Computed volume per atom, transverse speed of sound, maximum zone-centre phonon frequency without LO shift and longitudinal speed of sound of crystals of two elements

For 11 crystals of two elements, we calculated the volume per atom, transverse speed of sound, maximum zone-centre phonon frequency without LO shift and longitudinal speed of sound with PET-OMat-S in UPET 0.3.1, and the results are collected below.

| crystal | structure | volume per atom (Å³) | transverse speed of sound (km/s) | max. phonon at Γ, no LO shift (cm⁻¹) | longitudinal speed of sound (km/s) |
|---|---|---|---|---|---|
| Ge5C3 | P-43m | 14.71 | 3.975 | 594 | 6.58 |
| Ni4N | Pm-3m | 10.31 | 2.825 | 552 | 5.98 |
| WN | NiAs type | 10.20 | 2.841 | 547 | 5.89 |
| ZrO2 | fluorite | 11.17 | 4.136 | 545 | 7.84 |
| SrSi2 | P4_132 | 23.53 | 2.974 | 404 | 5.39 |
| Co5Ni4 | I4/mmm | 10.78 | 3.272 | 265 | 5.86 |
| LiHg | CsCl type | 18.53 | 1.637 | 244 | 2.60 |
| MnPd4 | I4/mmm | 15.11 | 2.125 | 243 | 3.77 |
| Ge11Pb5 | P3m1 | 29.85 | 1.835 | 229 | 3.33 |
| Co3Au | Cu3Au type | 12.66 | 2.671 | 224 | 4.92 |
| Cr2Te3 | R-3 | 25.34 | 2.034 | 221 | 3.28 |

Crystals with a higher longitudinal speed of sound mostly show a higher maximum zone-centre phonon frequency without LO shift as well, with some exceptions. Comparing Co3Au and LiHg shows an exception. The longitudinal speed of sound is higher for Co3Au (4.92 km/s) than for LiHg (2.60 km/s). The maximum zone-centre phonon frequency without LO shift, however, is lower for Co3Au (224 cm⁻¹) than for LiHg (244 cm⁻¹). Of all the entries, Ge5C3 comes out with the highest maximum zone-centre phonon frequency without LO shift (594 cm⁻¹) and Cr2Te3 with the lowest maximum zone-centre phonon frequency without LO shift (221 cm⁻¹).